The formation energy, elastic constant C11 and Poisson's ratio of crystals that contain antimony

The table covers 10 crystals that contain antimony. Its columns give the formation energy, elastic constant C11 and Poisson's ratio. Every value comes from a calculation with PET-OMat-S in UPET.

```
crystal,formation energy (eV/atom),C11 (GPa),Poisson's ratio
Cu2SbBr (R-3m),-0.02,85.3,0.357
NaFe2Sb2 (I4/mmm),-0.01,40.7,0.350
In4SbP2N (P-4m2),0.01,93.3,0.319
Mn2FeCuSb2 (R3m),0.05,145.3,0.306
AlIn4Sb2P3 (R3m),-0.14,80.2,0.290
Li2CuSb (F-43m),-0.42,68.3,0.273
NbMnSb2 (P-3m1),-0.04,119.5,0.257
Ga2InSbAs2 (I-4m2),-0.21,92.9,0.256
Al3Ga2Sb4P (R3m),-0.19,95.7,0.255
Ga7Sb6P (R3m),-0.15,89.6,0.241
```

Mn2FeCuSb2 has the highest formation energy in the table, at 0.05 eV/atom. Li2CuSb has the lowest, at -0.42 eV/atom. Where the Poisson's ratio is higher, the formation energy is mostly higher too. Check Cu2SbBr and Mn2FeCuSb2 for yourself. Cu2SbBr has the higher Poisson's ratio (0.357, against 0.306 for Mn2FeCuSb2), yet its formation energy (-0.02 eV/atom) is lower than that of Mn2FeCuSb2 (0.05 eV/atom). The tendency fails for Li2CuSb and Ga7Sb6P too. With 0.273 against 0.241, Li2CuSb has the higher Poisson's ratio. Its formation energy, -0.42 eV/atom, is lower than the -0.15 eV/atom found for Ga7Sb6P.